For 9 crystals that contain titanium, the shear modulus, maximum zone-centre phonon frequency without LO shift, formation energy and bulk modulus were calculated with PET-OMat-S. The program used was UPET 0.3.1. The table below shows the results.

```
crystal,structure,shear modulus (GPa),"max. phonon at Γ, no LO shift (cm⁻¹)",formation energy (eV/atom),bulk modulus (GPa)
TiMnSi2,Pmn2_1,81.0,445.94,-0.52,148
Ti3Co2NiSi3,Amm2,89.0,425.10,-0.78,174
TiVW2,P2/m,52.4,264.07,-0.03,207
Ti2CrC2N,I4mm,151.2,644.82,-0.81,247
Ti4NbCrN6,P-3m1,134.7,567.48,-1.42,254
TiCrN2,P4/mmm,132.7,506.82,-1.10,214
Ti3NbAl6Ni2,P2/m,56.4,368.75,-0.45,127
HfTiCuSb3,Pmm2,44.2,221.61,-0.30,91
TiCrMoN3,P3m1,90.0,563.35,-0.80,253
```

Among these crystals, the formation energy ranges from −1.42 eV/atom for Ti4NbCrN6 to −0.03 eV/atom for TiVW2. As a rule of thumb for this table, the higher the shear modulus, the lower the formation energy. Not every pair of crystals follows it. Compare TiVW2 and HfTiCuSb3. TiVW2 has the higher shear modulus, 52.4 GPa against 44.2 GPa. Its formation energy, however, is higher: −0.03 eV/atom against −0.30 eV/atom. The 4 crystals that contain chromium have a mean formation energy of −1.03 eV/atom. The mean for the other crystals is −0.42 eV/atom.

Keep in mind that a calculated crystal is not necessarily one that can be made. Some of the crystals here exist only on paper.